Using CP2K at the optB88-vdW level, the density of states near the Fermi level and work function were worked out for 10 films with (100) faces, as the table shows. Before these calculations, the crystal structures had been relaxed with PBE.

| crystal | crystal structure | film | DOS within 0.2 eV of the Fermi level (states/eV per atom) | work function (eV) |
|---|---|---|---|---|
| WMoN2(100) | Imm2 | 7.2 Å | 0.65 | 4.797 |
| Ti3NbN4(100) | I4/mmm | 8.6 Å | 0.53 | 3.194 |
| TiPtSi2(100) | Pmn2_1 | 8.1 Å | 0.48 | 4.687 |
| MoSiGe(100) | I4mm | 8.2 Å | 0.66 | 4.862 |
| Pt3Ge2(100) | Cmcm | 7.1 Å | 0.48 | 5.081 |
| WMoSi4(100) | C2/m | 15.7 Å | 0.29 | 4.699 |
| Cu3Se2(100) | P-42_1m | 6.4 Å | 0.78 | 5.561 |
| CaPd2Ge2(100) | I4/mmm | 4.4 Å | 0.66 | 4.277 |
| Ti2Si3Ge(100) | C2 | 8.5 Å | 0.49 | 4.511 |
| TaNi3(100) | Pmmn | 6.4 Å | 0.45 | 4.902 |

The largest work function belonged to Cu3Se2(100) (5.561 eV), the smallest to Ti3NbN4(100) (3.194 eV). There was no obvious pattern connecting the density of states near the Fermi level to the work function in this set. The 3 crystals that contain titanium had a mean work function of 4.131 eV, the rest one of 4.883 eV.